# Calculated lattice parameter a and formation energy of crystals of space group Fm-3m that contain sulfur

The table below gives the lattice parameter a and formation energy of 10 crystals of space group Fm-3m that contain sulfur, calculated with PET-MAD-S 1.6 in UPET 0.3.1.

```
crystal,a (Å),formation energy (eV/atom)
YPb2PS6,9.65,-0.5695
Ba3WS6,10.50,-1.5361
ScPb2PS6,9.47,-0.5401
WPb3S6,10.12,-0.2214
ScTaPb2S6,9.76,-1.0121
Mg3WS6,9.50,-0.5100
AlPb2PS6,9.32,-0.2766
Cs2SBrF6,9.56,-2.0091
ScPb2BiS6,10.08,-0.4626
ScPb2SbS6,9.86,-0.5795
```

At 10.50 Å, the lattice parameter a of Ba3WS6 is the largest in the table. That of AlPb2PS6, at 9.32 Å, is the smallest. There is no evident connection between the lattice parameter a and the formation energy among these crystals. Of the crystals in the table, 3 contain phosphorus. Their mean lattice parameter a is 9.48 Å, while that of the others is 9.91 Å.

Calculations of this kind do not show whether all of these crystals can actually be made, and some of them exist only on paper.